# Crystals that contain indium and their calculated formation energy, density of states near the Fermi level and volume per atom

The table below lists the formation energy, density of states near the Fermi level and volume per atom of 11 crystals that contain indium, calculated at the PBEsol level with VASP.

```
crystal,formation energy (eV/atom),DOS within 0.2 eV of the Fermi level (states/eV per atom),volume per atom (Å³)
Sr3Zr3In2N2 (P-4m2),-0.61,0.6,21.886
V3InN4 (Pm-3m),-0.51,0.8,9.737
InAu3Sn (P2/m),-0.14,0.3,21.200
InAuPd (half-Heusler),-0.12,0.4,20.327
In2NiCu2Au (P3m1),-0.07,0.3,15.071
In2Ni3Cu3 (Pmm2),-0.07,0.5,12.997
GaInSb2 (R-3m),0.02,0.6,25.276
In2Ru (Fddd),0.03,0.1,17.986
In3AsN2 (Imm2),0.03,0.1,18.923
InBSbP (Pmm2),0.18,0.4,21.180
In3Cu4Au (P-6m2),0.19,0.3,17.142
```

Within this table, the volume per atom and the density of states near the Fermi level show no clear relation to each other.